### Calculated values of outward shift of the neighbours, maximum atomic spin moment and maximum gap near the Fermi level for yttrium vacancies

The following table contains calculated outward shift of the neighbours, maximum atomic spin moment and maximum gap near the Fermi level for 6 yttrium vacancies. The calculations were done with PBE in the unnamed code.

| crystal | crystal structure | defect | mean outward shift of neighbours (Å) | max. spin moment of an atom (μB) | max. gap near the Fermi level (eV) |
|---|---|---|---|---|---|
| YGa2N3 | P3m1 | Y vacancy, cell of 23 atoms | -0.030 | 0.2 | 0.546 |
| Y2O3 | Ia-3 | Y vacancy (site 2 of 2), cell of 39 atoms | 0.318 | 0.3 | 4.244 |
| Y2Si2O7 | C2/m | Y vacancy, cell of 32 atoms | 0.326 | 0.3 | 4.973 |
| YAlO3 | R32 | Y vacancy, cell of 39 atoms | 0.185 | 0.4 | 4.017 |
| YTaO4 | P2/c | Y vacancy, cell of 23 atoms | 0.162 | 0.4 | 3.289 |
| Y2AlGa2InN6 | P1 | Y vacancy (site 1 of 2), cell of 35 atoms | 0.188 | 0.5 | 1.429 |

Looking at the outward shifts of the neighbours and maximum gaps near the Fermi level together, a larger outward shift of the neighbours is mostly accompanied by a larger maximum gap near the Fermi level. This does not hold for the Y vacancy in Y2AlGa2InN6 and the Y vacancy in YAlO3. Although the outward shift of the neighbours of the Y vacancy in Y2AlGa2InN6 is larger (0.188 Å compared with 0.185 Å), its maximum gap near the Fermi level of 1.429 eV is smaller than the 4.017 eV of the Y vacancy in YAlO3. For the Y vacancy in YAlO3 and the Y vacancy in Y2AlGa2InN6 I obtain nearly equal outward shifts of the neighbours (0.185 Å and 0.188 Å) but distinctly different maximum gaps near the Fermi level, namely 4.017 eV and 1.429 eV.